Below are calculated values of the effective electron mass, band gap and effective hole mass for 10 crystals that contain zinc. The method is AM05, and the program is SIESTA. Before these calculations, the structures were relaxed with r2SCAN. The mean atomic mass depends only on the formula, not on the calculations.

| crystal | electron mass (mₑ) | band gap (eV) | mean atomic mass (u) | hole mass (mₑ) |
|---|---|---|---|---|
| ZnSiCl6 (P3) | 1.41 | 1.8 | 38.3 | 3.7 |
| Ba2ZnGe2O7 (P-42_1m) | 0.37 | 3.4 | 49.8 | 3.3 |
| ZnAl3GaCdO8 (R3m) | 0.30 | 3.0 | 32.6 | 1.0 |
| Zn6Al3GaO12 (Cm) | 0.26 | 1.7 | 33.4 | 1.3 |
| Zn2Cd3Se2S3 (R3m) | 0.11 | 0.9 | 72.2 | 0.4 |
| HfZnN2 (I4_1/amd) | 0.37 | 1.0 | 68.0 | 0.6 |
| ZnCd5Se3S3 (P3m1) | 0.10 | 0.8 | 80.0 | 0.3 |
| ZnCd5Te3Se3 (Cm) | 0.06 | 0.5 | 103.9 | 0.2 |
| ZnGeP2 (I-42d) | 0.35 | 1.2 | 50.0 | 0.2 |
| Zn5TeSe4 (I-4m2) | 0.10 | 1.2 | 77.0 | 0.2 |

Most crystals with a larger effective hole mass also have a larger effective electron mass. The rule is not strict. Zn2Cd3Se2S3 does not fit the pattern when set beside ZnGeP2. Its effective hole mass is larger (0.4 mₑ against 0.2 mₑ). Its effective electron mass is smaller (0.11 mₑ against 0.35 mₑ). Zn6Al3GaO12 is another exception. Its effective hole mass is larger than that of HfZnN2, at 1.3 mₑ against 0.6 mₑ. Yet its effective electron mass is smaller, at 0.26 mₑ against 0.37 mₑ. The 4 crystals that contain selenium have a mean effective electron mass of 0.09 mₑ. For the others, the mean is 0.51 mₑ.

The band gaps here come from AM05. Such values are usually smaller than measured ones.